For 7 crystals that contain cobalt, the density of states near the Fermi level and net spin moment per atom were calculated with PBE in FLEUR and are given in the table. The geometries come from a prior relaxation with PBEsol. The mean atomic mass column follows directly from each formula.

```
crystal     structure  DOS within 0.2 eV of the Fermi level (states/eV per atom)  mean atomic mass (u)  net moment per atom (μB)
Al4CoNi2Ru       Pmmm                                                        0.4                  48.2                      0.02
Al5CoW2        P4/mmm                                                        0.4                  70.2                      0.20
Al4Co2NiIr       Pmm2                                                        0.5                  59.6                      0.10
AlCo            P-3m1                                                        0.8                  43.0                      0.72
MnCo2NiB2          Cm                                                        1.0                  42.2                      0.58
CoCu2RhIr2       Pmm2                                                        1.2                 112.2                      0.36
CoNi2Pd3         Amm2                                                        1.4                  82.6                      0.74
```

On the whole, sorting by density of states near the Fermi level also sorts by net spin moment per atom, with some departures. An exception: CoCu2RhIr2, with density of states near the Fermi level 1.2 states/eV per atom, has a net spin moment per atom of 0.36 μB, while AlCo, with density of states near the Fermi level 0.8 states/eV per atom, has 0.72 μB. So CoCu2RhIr2 has the higher density of states near the Fermi level, but its net spin moment per atom is smaller. For the 4 crystals that contain aluminium, the mean net spin moment per atom is 0.26 μB, against 0.56 μB for the others. The largest net spin moment per atom in the table belongs to CoNi2Pd3 (0.74 μB), the smallest to Al4CoNi2Ru (0.02 μB).